We calculate the minimum direct gaps of 8 crystals of space group I-42d. We use G0W0@PBE and run the calculations in VASP 6.6.1. The table below shows the results. The crystal structures come from an earlier relaxation with PBE. Mean atomic mass is a property of the formula. It is not an output of the calculations.

```
crystal  mean atomic mass (u)  minimum direct gap (eV)
SiO2                       20                     8.85
LiPN2                      16                     6.16
SiS2                       31                     4.72
SiSe2                      62                     3.72
SnS2                       61                     3.05
MgSiP2                     29                     2.04
SiSnC2                     43                     1.89
SiPbC2                     65                     1.65
```

The minimum direct gap and the mean atomic mass tend to move in opposite directions. A larger minimum direct gap usually goes with a lower mean atomic mass. An exception is SiSe2 against MgSiP2. Its minimum direct gap is larger (3.72 eV against 2.04 eV), yet its mean atomic mass is higher (62 u against 29 u).

SiPbC2 shows the smallest minimum direct gap, 1.65 eV. SiO2 shows the largest, 8.85 eV. Replace one element by the next one down its group: SiO2 8.85 eV, SiS2 4.72 eV, SiSe2 3.72 eV. The minimum direct gap decreases at each step.